Data for films with (001) faces: work function and density of states near the Fermi level

I used SIESTA 5.4.2 with revPBE to calculate the work function and density of states near the Fermi level of 16 films with (001) faces. The table collects the results. The crystal structures come from an earlier relaxation with PBEsol.

| crystal | crystal structure | film | work function (eV) | DOS within 0.2 eV of the Fermi level (states/eV per atom) |
|---|---|---|---|---|
| HfCuGe(001) | I4/mmm | 20.0 Å | 2.985 | 0.36 |
| Hf2NbN3(001) | Immm | 4.7 Å | 3.154 | 0.67 |
| TiB(001) | Pnma | 9.1 Å | 3.166 | 0.71 |
| TiSiGe(001) | P2/c | 4.2 Å | 3.473 | 0.46 |
| ZrC(001) | – | 9 Å, Zr at the surface | 3.490 | 0.16 |
| YSb(001) | rock salt | 9.2 Å | 3.587 | 0.14 |
| ZrMoC2(001) | – | 9 Å, Mo at the surface | 3.765 | 0.55 |
| CoWP(001) | Pnma | 13.4 Å | 3.917 | 0.67 |
| NbIrSi(001) | Pnma | 10.9 Å | 3.973 | 0.69 |
| NiSi(001) | Pnma | 5.5 Å | 4.047 | 0.58 |
| Co(001) | fcc | 6.9 Å | 4.133 | 1.17 |
| Si(001) | I4_1/amd | 10.5 Å | 4.210 | 0.34 |
| AlPt(001) | P2_13 | 9.7 Å | 4.290 | 0.28 |
| CoNiSi2(001) | P2_1 | 8.8 Å | 4.478 | 0.49 |
| CoPdSi2(001) | P2_1 | 9.2 Å | 4.545 | 0.57 |
| AuPd2(001) | Cmcm | 7.9 Å | 5.025 | 1.25 |

The work function of AuPd2(001), 5.025 eV, is the largest in the table, and that of HfCuGe(001), 2.985 eV, is the smallest. There is no clear tendency linking the density of states near the Fermi level with the work function among these crystals. Separating out the 4 crystals that contain cobalt gives a mean work function of 4.268 eV for them and 3.764 eV for the rest.